Data on crystals of space group P-62m: elastic constant C33, entropy at 298 K and longitudinal speed of sound

This table gives elastic constant C33, entropy at 298 K and longitudinal speed of sound for 6 crystals of space group P-62m. They were computed in VASP at the PBEsol level.

| crystal | C33 (GPa) | entropy at 298 K (J/(K·mol of atoms)) | longitudinal speed of sound (km/s) |
|---|---|---|---|
| SrAs | 70.49 | 40.3 | 4.15 |
| BaNaP | 75.44 | 37.8 | 4.22 |
| NaSrP | 89.41 | 34.2 | 5.07 |
| SrP | 82.39 | 33.5 | 4.92 |
| NaCaP | 99.60 | 30.4 | 6.19 |
| Ru2Si | 408.22 | 27.2 | 6.60 |

The highest longitudinal speed of sound in the table belongs to Ru2Si, at 6.60 km/s, and the lowest to SrAs, at 4.15 km/s. Every crystal keeps its place when the table is sorted by elastic constant C33 instead of longitudinal speed of sound. The mean longitudinal speed of sound is 4.71 km/s for the 3 crystals that contain strontium and 5.67 km/s for the others.